Crystals that contain oxygen: density, formation energy and band gap

What follows is a table of density, formation energy and band gap for 15 crystals that contain oxygen, all of it calculated with rev-vdW-DF2 in VASP.

```
crystal,structure,density (g/cm³),formation energy (eV/atom),band gap (eV)
MnGeO2,C2/m,5.43,-1.1821,0.0
Sb2O3,P2_1/c,5.59,-1.4578,2.2
V2Sn3O8,C2,4.84,-2.0456,2.0
ZnGa2SnO6,P-6m2,5.91,-1.5148,0.0
AlHO2,Cmc2_1,3.09,-2.4752,5.3
MgGeSn2O6,R3,5.75,-1.8521,1.9
FePO3,C2/m,3.95,-1.5110,0.3
Sn7PbO8,Cm,6.69,-1.3179,1.2
PtGeO2,P4mm,8.92,-0.5537,0.6
In2Ge2O5,P-3m1,6.15,-1.2164,0.3
AlIrSb2O6,Pmm2,7.69,-1.4337,0.0
Ge2Bi2O5,P-3m1,7.69,-0.9735,0.0
AuO2,Fmmm,7.67,0.1928,0.0
KGaO2,P4/mmm,3.94,-1.4932,0.0
ZnSnPb2O5,P3m1,7.80,-1.2353,0.0
```

The formation energy and the density largely move in step: the higher the one, the higher the other, as a rule. MnGeO2 and AlIrSb2O6 break the pattern. With -1.1821 eV/atom, MnGeO2 has the higher formation energy (against -1.4337 eV/atom for AlIrSb2O6), while its density of 5.43 g/cm³ is lower than the 7.69 g/cm³ of AlIrSb2O6. Likewise, AuO2 has a higher formation energy than ZnSnPb2O5 (0.1928 eV/atom and -1.2353 eV/atom), while the density of AuO2, 7.67 g/cm³, is lower than the 7.80 g/cm³ of ZnSnPb2O5. If I sort the table by density, PtGeO2 comes out on top at 8.92 g/cm³ and AlHO2 at the bottom at 3.09 g/cm³.